### Table of crystals of space group Amm2 with their computed densities of states near the Fermi level

For 11 crystals of space group Amm2 we calculated the densities of states near the Fermi level with LDA in Quantum ESPRESSO, and the table collects the results. We took the structures as relaxed with r2SCAN and did not relax them again. Unlike the other columns, the mean atomic mass is fixed by the formula alone.

```
crystal      mean atomic mass (u)  DOS within 0.2 eV of the Fermi level (states/eV per atom)
Si4GeC3                      27.6                                                      0.103
GePb4C3                     117.2                                                      0.204
PdPt5SiGe2                  139.5                                                      0.231
IrWO5                        65.2                                                      0.251
TaW2CN2                      98.1                                                      0.336
TaVWN3                       76.3                                                      0.409
TaWMoP3                      92.3                                                      0.438
TiTaSi4                      56.9                                                      0.457
TaWMoAs3                    114.3                                                      0.517
TiAl2CoNi2                   46.4                                                      0.624
Ti3CoPd2Ge3                  70.4                                                      0.836
```

The density of states near the Fermi level spans from 0.103 states/eV per atom for Si4GeC3 up to 0.836 states/eV per atom for Ti3CoPd2Ge3. Knowing the density of states near the Fermi level of a crystal here doesn't let you guess its mean atomic mass. There is no clear pattern between them. For the 3 crystals that contain titanium, the density of states near the Fermi level averages 0.639 states/eV per atom, compared with 0.311 states/eV per atom for the remaining ones.